### Calculated band gap, density and mean nearest-neighbour distance for crystals that contain arsenic

Below you'll find band gap, density and mean nearest-neighbour distance for 15 crystals that contain arsenic. These are calculated values. I used the unnamed code with r2SCAN. The mean atomic mass column comes straight from the formula, not from the calculations.

| crystal | structure | band gap (eV) | density (g/cm³) | mean atomic mass (u) | mean nearest-neighbour distance (Å) |
|---|---|---|---|---|---|
| Cs6InAs3 | P2_1/m | 1.04 | 4.636 | 114 | 3.26 |
| Sr2As | I4/mmm | 0.00 | 4.232 | 83 | 3.19 |
| Na3ScAs2 | Cmmm | 0.00 | 2.451 | 44 | 2.78 |
| In3Sb2As | P3m1 | 0.00 | 5.566 | 110 | 2.74 |
| Al2In3Sb4As | Imm2 | 0.58 | 5.092 | 96 | 2.69 |
| In3As2P | P3m1 | 0.33 | 5.275 | 88 | 2.60 |
| MoAs | WC type | 0.00 | 8.788 | 85 | 2.55 |
| AlGaIn2As4 | R3m | 0.44 | 5.079 | 78 | 2.50 |
| Al2InAs3 | Imm2 | 1.63 | 4.436 | 66 | 2.48 |
| AlGa3SbAsP2 | Amm2 | 0.81 | 4.490 | 62 | 2.42 |
| Ga3AsP2 | P-4m2 | 1.65 | 4.550 | 58 | 2.38 |
| Cd2AsH | P4/mmm | 0.00 | 6.813 | 75 | 2.38 |
| AlSbAsN | R3m | 0.32 | 4.802 | 59 | 2.17 |
| AlB4As2P3 | R3m | 0.37 | 3.678 | 31 | 2.04 |
| AlB5As2P4 | P3m1 | 0.00 | 3.590 | 30 | 1.97 |

There is no clear trend between density and band gap in these crystals. For AlGa3SbAsP2 the density is 4.490 g/cm³, for Al2InAs3 it is 4.436 g/cm³, so nearly the same. The band gap is 0.81 eV for AlGa3SbAsP2 but 1.63 eV for Al2InAs3.